This table covers 6 crystals that contain nitrogen. For each of them it gives the Debye temperature, Young's modulus and volume per atom. The values come from AM05 calculations run in VASP 6.6.1.

\begin{tabular}{lrrrr}
\hline
crystal & structure & elastic Debye temperature (K) & Young's modulus (GPa) & volume per atom (Å³) \\
\hline
Ti4C3N & Pm-3m & 977.7 & 498.9 & 9.700 \\
AlN & P6\_3/mmc & 923.7 & 312.1 & 9.763 \\
InN & rock salt & 492.4 & 257.5 & 12.541 \\
GaN & P6\_3/mmc & 561.6 & 226.1 & 11.199 \\
LaN & rock salt & 393.4 & 173.4 & 18.117 \\
InN & zinc blende & 373.6 & 142.2 & 15.543 \\
\hline
\end{tabular}

LaN has the largest volume per atom of the table, 18.117 Å³. Ti4C3N has the smallest, 9.700 Å³. The volume per atom and the Debye temperature tend to move in opposite directions. This holds for most entries. An exception appears with LaN and InN (zinc blende). With 18.117 Å³, LaN has the larger volume per atom, while InN (zinc blende) has 15.543 Å³. The Debye temperature of LaN, 393.4 K, is higher than the 373.6 K of InN (zinc blende).